### Calculated layer spacing and mean nearest-neighbour distance of sheets that contain tellurium

Below are the layer spacing and mean nearest-neighbour distance of 11 sheets that contain tellurium, each obtained from an r2SCAN+rVV10 calculation in the unnamed plane-wave code.

| crystal | form | layer spacing (Å) | mean nearest-neighbour distance (Å) |
|---|---|---|---|
| SnBiSbTe4 | 2 layers | 14.111 | 3.07 |
| GeBiSbTe4 | 2 layers | 14.196 | 2.98 |
| InTe | 3 layers | 8.952 | 2.81 |
| GeSb2Te2S2 | 2 layers | 13.432 | 2.78 |
| MoTe2 | 4 layers | 7.104 | 2.72 |
| CrTe2 | 3 layers | 6.233 | 2.70 |
| Ge2Te3 | 4 layers | 7.082 | 2.61 |
| SiSbTe3 | 4 layers | 7.170 | 2.59 |
| Mo2Te3S | 2 layers | 7.053 | 2.56 |
| CrSiTe3 | 3 layers | 6.970 | 2.52 |
| MoTeS | parallel, Te over S | 7.269 | 2.52 |

Where the layer spacing is larger, the mean nearest-neighbour distance is usually larger too. One case against the trend: for MoTeS the layer spacing is 7.269 Å and the mean nearest-neighbour distance is 2.52 Å, for CrTe2 the layer spacing is 6.233 Å and the mean nearest-neighbour distance is 2.70 Å. The larger layer spacing here comes with the smaller mean nearest-neighbour distance.